Calculated band gaps of crystals of space group P4/mbm

Listed below are the band gaps of 6 crystals of space group P4/mbm, as obtained from calculations at the RPBE level with Quantum ESPRESSO. The geometries were taken from an earlier relaxation with PBE. The mean atomic mass requires no calculation of the kind reported here, since it is fixed by the chemical formula.

```
crystal    mean atomic mass (u)  band gap (eV)
Sr2TiSnO6                  43.8            2.0
LiTaO3                     47.2            2.5
Sr2ZrSnO6                  48.1            2.7
NaTaO3                     50.4            2.4
Sr2HfSnO6                  56.8            2.8
TaAgO3                     67.4            1.8
```

With a band gap of 2.8 eV, Sr2HfSnO6 stands at the top of the set. TaAgO3 stands at the bottom, with 1.8 eV. For the crystals listed, band gap and mean atomic mass appear to be unrelated, at least in any clear way. Moving down the group for the element that varies gives Sr2TiSnO6 2.0 eV, Sr2ZrSnO6 2.7 eV, Sr2HfSnO6 2.8 eV, with an increase in band gap at every step.